Calculated defect formation energy, outward shift of the neighbours and maximum shift of a host atom for silicon vacancies

The defect formation energy, outward shift of the neighbours and maximum shift of a host atom of 6 silicon vacancies follow. They were calculated with UPET 0.3.1, using PET-OMat-S.

```
crystal  crystal structure                                       defect  defect formation energy (eV)  mean outward shift of neighbours (Å)  max. shift of a host atom (Å)
Si5Sn3                 R3m   Si vacancy (site 5 of 5), cell of 31 atoms                           1.3                                  −0.2                           0.44
TaSi2               P6_222   Si vacancy (site 1 of 2), cell of 26 atoms                           1.8                                   0.0                           0.13
Si6Ge                  R3m  Si vacancy (site 1 of 12), cell of 41 atoms                           2.7                                  −0.2                           0.26
Si11Sn               P-4m2   Si vacancy (site 5 of 6), cell of 23 atoms                           3.2                                  −0.1                           1.08
Ru5Si3                Pbam  Si vacancy (13-fold site), cell of 31 atoms                           3.5                                   0.0                           0.35
SiO2                rutile                 Si vacancy, cell of 23 atoms                          13.7                                   0.1                           0.15
```

- In most cases a larger outward shift of the neighbours goes with a higher defect formation energy. This is a tendency, not a law.
- Compare the Si vacancy in TaSi2 and the Si vacancy in Si11Sn. The outward shift of the neighbours of the Si vacancy in TaSi2 is larger: 0.0 Å against −0.1 Å. But its defect formation energy is lower: 1.8 eV against 3.2 eV.
- The defect formation energy is highest for the Si vacancy in SiO2, 13.7 eV, and lowest for the Si vacancy in Si5Sn3, 1.3 eV.

Each defect is neutral. Its energy assumes atoms are exchanged with the pure elements.